# Calculated values of work function and surface energy for films with (10-10) faces

For 11 films with (10-10) faces I calculated the work function and surface energy with r2SCAN, running the calculations in GPAW. The results are in the table that follows.

<table>
<tr><th>crystal</th><th>crystal structure</th><th>film</th><th>work function (eV)</th><th>surface energy (J/m²)</th></tr>
<tr><td>CoCuSn2(10-10)</td><td>P-3m1</td><td>13.8 Å</td><td>4.375</td><td>1.171</td></tr>
<tr><td>Ta2NbC3(10-10)</td><td>P-3m1</td><td>8.2 Å</td><td>4.207</td><td>3.301</td></tr>
<tr><td>YMgTl(10-10)</td><td>P-62m</td><td>6.5 Å</td><td>3.179</td><td>1.273</td></tr>
<tr><td>Pd6Si2Ge(10-10)</td><td>P-62m</td><td>17.0 Å</td><td>4.653</td><td>1.485</td></tr>
<tr><td>TiGaNi(10-10)</td><td>P-62m</td><td>17.4 Å</td><td>4.256</td><td>2.361</td></tr>
<tr><td>Nb2Al3Ni(10-10)</td><td>P6_3/mmc</td><td>4.4 Å</td><td>4.115</td><td>2.222</td></tr>
<tr><td>ScAgGe(10-10)</td><td>P-62m</td><td>13.8 Å</td><td>3.799</td><td>1.426</td></tr>
<tr><td>KSnAs(10-10)</td><td>P6_3mc</td><td>10.7 Å</td><td>3.073</td><td>0.636</td></tr>
<tr><td>AlP(10-10)</td><td>NiAs type</td><td>9.3 Å</td><td>5.879</td><td>1.158</td></tr>
<tr><td>BaMg2(10-10)</td><td>P6_3/mmc</td><td>5.7 Å</td><td>2.373</td><td>0.474</td></tr>
<tr><td>Zr2TaC3(10-10)</td><td>P-3m1</td><td>11.2 Å</td><td>3.567</td><td>3.476</td></tr>
</table>

I find the largest work function for AlP(10-10), 5.879 eV, and the smallest for BaMg2(10-10), 2.373 eV. In this table I see no clear relation between the work function and the surface energy.